**Computed values for crystals of space group Cm that contain tin: density, mean nearest-neighbour distance and formation energy**

The following table contains the density, mean nearest-neighbour distance and formation energy of 11 crystals of space group Cm that contain tin. None of the values are measured. They were obtained from calculations with PBEsol in VASP. The mean atomic mass is derived from the composition given by the formula, not from any calculation.

```
crystal        density (g/cm³)  mean nearest-neighbour distance (Å)  mean atomic mass (u)  formation energy (eV/atom)
GaSn11                     7.3                                 2.98                114.63                       -0.02
SiSn2Pb                    6.1                                 2.68                118.18                        0.21
Si3Sn5                     4.9                                 2.62                 84.73                        0.14
V4GeSn3                    7.0                                 2.54                 79.07                        0.26
CdGe2SnP4                  4.8                                 2.45                 62.53                        0.19
Si11Sn                     2.8                                 2.36                 35.64                        0.06
HfSnPb4Sb2O13              8.7                                 2.08                 75.12                       -1.81
Mg3SnO4                    4.0                                 2.01                 31.95                       -2.29
Si4GeSnPbC5                5.8                                 2.00                 47.58                        0.50
Si8SnC3                    3.4                                 1.94                 31.62                        0.15
SiSnC                      5.3                                 1.90                 52.94                        0.51
```

The mean atomic mass and the mean nearest-neighbour distance tend to rise together: most crystals with a higher mean atomic mass also have a larger mean nearest-neighbour distance. Not every pair follows this rule. With 52.94 u against 31.95 u, SiSnC has a higher mean atomic mass than Mg3SnO4, but its mean nearest-neighbour distance is smaller: 1.90 Å compared with 2.01 Å. Among the crystals in the table, GaSn11 has the largest mean nearest-neighbour distance, at 2.98 Å, and SiSnC the smallest, at 1.90 Å.